### Results for crystals of space group Pm that contain nitrogen: density and mean nearest-neighbour distance

This memo covers 10 crystals of space group Pm that contain nitrogen. For each one the table gives density and mean nearest-neighbour distance, as calculated with PET-MAD-S 1.6 in UPET 0.3.1.

| crystal | density (g/cm³) | mean nearest-neighbour distance (Å) |
|---|---|---|
| AlB3N4 | 3.15 | 1.5326 |
| Al3BN4 | 3.32 | 1.7302 |
| TiSi2Ge3N8 | 4.33 | 1.7800 |
| HfSi2Ge3N8 | 5.42 | 1.7873 |
| ZrSi2Ge3N8 | 4.55 | 1.7897 |
| ZrHfSi3GeN8 | 5.14 | 1.8049 |
| SiGeSnN4 | 5.06 | 1.8158 |
| Hf3Si2GeN8 | 6.70 | 1.8457 |
| Sc2GaN3 | 4.16 | 2.0179 |
| Ta2MoCN2 | 12.12 | 2.0716 |

Sorting by mean nearest-neighbour distance mostly sorts by density as well: crystals with a larger mean nearest-neighbour distance generally show a higher density. Sc2GaN3 goes against this: its mean nearest-neighbour distance is larger than that of HfSi2Ge3N8 (2.0179 Å against 1.7873 Å), yet its density is lower (4.16 g/cm³ against 5.42 g/cm³).